## Elastic constant C44, band gap and elastic constant C13 of crystals that contain arsenic, calculated values

The table below lists the elastic constant C44, band gap and elastic constant C13 of 7 crystals that contain arsenic. I calculated all values with rVV10 in the unnamed code.

```
crystal      structure  C44 (GPa)  band gap (eV)  C13 (GPa)
B6AsN5             R32        1.1            1.5       -0.5
GaAsP2Se6           R3        8.5            0.5       10.4
MgAsSe3            R-3        8.9            1.1       11.5
MoAsBr           P-6m2       13.4            0.0       29.0
GaAsP2Te6           R3       14.2            0.3       14.5
Bi5AsTe3Se3       P3m1       26.6            0.0       26.8
ZnGa2SiAs4       I-42m       51.5            0.2       43.8
```

The elastic constant C44 ranges from 1.1 GPa for B6AsN5 up to 51.5 GPa for ZnGa2SiAs4. Crystals with a higher elastic constant C13 mostly have a higher elastic constant C44 as well. The tendency does not hold for MoAsBr and GaAsP2Te6: although the elastic constant C13 of MoAsBr (29.0 GPa) is higher than that of GaAsP2Te6 (14.5 GPa), the elastic constant C44 of MoAsBr (13.4 GPa) is lower than that of GaAsP2Te6 (14.2 GPa). A calculation of this type does not tell me whether a crystal can be made, and some of those listed exist only on paper.